Calculated ionisation energy, electron affinity and minimum direct gap of films that contain silicon

In the table I have put together the ionisation energy, electron affinity and minimum direct gap of 10 films that contain silicon. I calculated every value myself in VASP 6.6.1 at the HSE06 level. The crystal structures used here had already been relaxed with PBE.

| crystal | crystal structure | film | ionisation energy (eV) | electron affinity (eV) | minimum direct gap (eV) |
|---|---|---|---|---|---|
| ZrSiN2O(010) | Cc | 5.7 Å | 7.0 | 3.34 | 3.71 |
| ZnSiN2(100) | Pna2_1 | 7.9 Å | 6.4 | 3.11 | 3.25 |
| Si3Ge(010) | P2_1/m | 5.8 Å, H-capped | 5.6 | 2.76 | 3.15 |
| Si3Sn(11-20) | P3m1 | 4.1 Å, H-capped | 5.9 | 2.53 | 3.82 |
| SiC(110) | zinc blende | 9.3 Å, H-capped | 5.7 | 2.75 | 2.99 |
| Si3S2O4(100) | – | 8 Å, S at the surface | 7.5 | 1.63 | 6.00 |
| BeSiN2(110) | I-42d | 7.2 Å | 6.9 | 3.34 | 3.84 |
| Si2GeSn(11-20) | P3m1 | 6.2 Å, H-capped | 5.5 | 2.82 | 3.05 |
| Si4GeSn(010) | Imm2 | 6.1 Å, H-capped | 5.0 | 3.21 | 1.80 |
| SiO2(100) | P4_12_12 | 7.6 Å | 9.4 | 2.02 | 7.38 |

I found the highest ionisation energy for SiO2(100), at 9.4 eV, while the lowest belongs to Si4GeSn(010), at 5.0 eV. In general I found that a larger minimum direct gap goes together with a higher ionisation energy, but not in every case. An example that breaks the pattern is Si3Ge(010) compared with SiC(110). Its minimum direct gap (3.15 eV) is larger than that of SiC(110) (2.99 eV), and still its ionisation energy (5.6 eV) is lower than the 5.7 eV of SiC(110).